This table contains 12 crystals that contain oxygen. Their Young's modulus and longitudinal speed of sound were computed with SevenNet-0 in SevenNet.

```
crystal	structure	Young's modulus (GPa)	longitudinal speed of sound (km/s)
Si2GePbO8	C2/m	260.04	7.5
VGeO4	Cmmm	209.24	7.9
Mg3Zn2O5	C2/m	200.10	7.3
ScAl2RuO6	R3	187.35	7.4
Sr2ZrTaO6	P4/mmm	186.57	6.3
Ti2Sb2O7	Fd-3m	172.17	6.8
YTaO4	I4_1md	164.17	6.1
Ga2SiGeO7	Cm	140.46	6.6
La2YAlO6	R-3	130.26	5.7
LiZnPO4	Pnma	91.72	6.1
Y2Si3As4O3	P-42_1m	46.06	4.4
InSbOF5	C2/m	24.84	2.8
```

A higher Young's modulus is in general accompanied by a higher longitudinal speed of sound. One departure is seen for Si2GePbO8, whose Young's modulus of 260.04 GPa is higher than the 209.24 GPa of VGeO4, while its longitudinal speed of sound of 7.5 km/s is lower than the 7.9 km/s of VGeO4. Averaged over the 3 crystals that contain germanium, the longitudinal speed of sound is 7.3 km/s, compared with 5.9 km/s for the rest of the table.